For 9 crystals of space group P3m1 that contain sulfur, the band gaps were calculated with HSE06@PBE using GPAW 26.7.0, and the results are collected below. The geometries come from a prior relaxation with PBEsol. The mean atomic mass is not a calculated result but follows from the chemical formula.

\begin{tabular}{lrr}
\hline
crystal & band gap (eV) & mean atomic mass (u) \\
\hline
MgZn2SeS2 & 2.86 & 49.7 \\
CaZn2SeS2 & 2.64 & 52.3 \\
MgCd5S6 & 2.32 & 64.9 \\
Mg6TeSeS4 & 1.98 & 40.1 \\
Zn3HgS4 & 1.92 & 65.6 \\
Zn3CdSeS3 & 1.72 & 60.5 \\
MgHg2S3 & 1.19 & 86.9 \\
Zn4TeS3 & 1.11 & 60.7 \\
Pb3TeSeS & 0.70 & 143.4 \\
\hline
\end{tabular}

Across the table, a larger band gap generally occurs with a lower mean atomic mass. CaZn2SeS2 runs against this trend: its band gap is larger than that of Mg6TeSeS4 (2.64 eV against 1.98 eV), yet its mean atomic mass is higher (52.3 u against 40.1 u). The comparison of MgCd5S6 with Zn3CdSeS3 also runs against the tendency. MgCd5S6 has a larger band gap, 2.32 eV compared with 1.72 eV, while its mean atomic mass, 64.9 u, is higher than that of Zn3CdSeS3, 60.5 u. Of all entries, MgZn2SeS2 has the largest band gap, at 2.86 eV, and Pb3TeSeS the smallest band gap, at 0.70 eV. Calculations of this kind do not show whether all of these crystals can be made. Some of them exist only on paper.